# Crystals that contain iron: net spin moment per atom and formation energy

The table below lists the net spin moment per atom and formation energy of 7 crystals that contain iron, all calculated with PBE in VASP 6.6.1.

| crystal | net moment per atom (μB) | formation energy (eV/atom) |
|---|---|---|
| FeCoPd4 (Pnma) | 1.03 | -0.04 |
| TaFeAs (Pnma) | 0.00 | -0.39 |
| YGaFe6Ge5 (P6mm) | 0.00 | -0.28 |
| Na2Fe5Bi (Cmcm) | 1.43 | 0.49 |
| Mn5Fe5Si2C2 (Cmcm) | 1.05 | -0.16 |
| Fe3Mo3B (Fd-3m) | 0.01 | -0.04 |
| V3Fe2Si3 (Cmcm) | 0.00 | -0.41 |

Crystals with a larger net spin moment per atom mostly have a higher formation energy as well. Compare Mn5Fe5Si2C2 with Fe3Mo3B. The net spin moment per atom is larger for Mn5Fe5Si2C2, 1.05 μB against 0.01 μB, and still the formation energy of Mn5Fe5Si2C2 is lower: -0.16 eV/atom against -0.04 eV/atom.